VASP was used to compute the electron affinity and band gap of 8 sheets that contain iodine with r2SCAN+rVV10. The table collects the results. These calculations start from structures that were already relaxed with r2SCAN+D3(BJ).

```
crystal          form  electron affinity (eV)  band gap (eV)
LaIO         2 layers                    2.99          3.834
PbI2         2 layers                    3.78          2.817
SbAsI6   single layer                    3.96          2.273
MgZnI4       2 layers                    4.09          2.448
ThTe2I2      3 layers                    4.40          1.224
InTeI    single layer                    4.43          1.650
ZrIN         2 layers                    4.44          1.710
SnPbI6       2 layers                    5.35          1.052
```

LaIO has the largest band gap in the table, at 3.834 eV. SnPbI6 has the smallest, at 1.052 eV. Crystals with a larger electron affinity mostly have a smaller band gap. The rule is not strict, though. Not every crystal fits. ZrIN has a larger electron affinity than ThTe2I2, 4.44 eV against 4.40 eV. Yet its band gap is larger, 1.710 eV against 1.224 eV.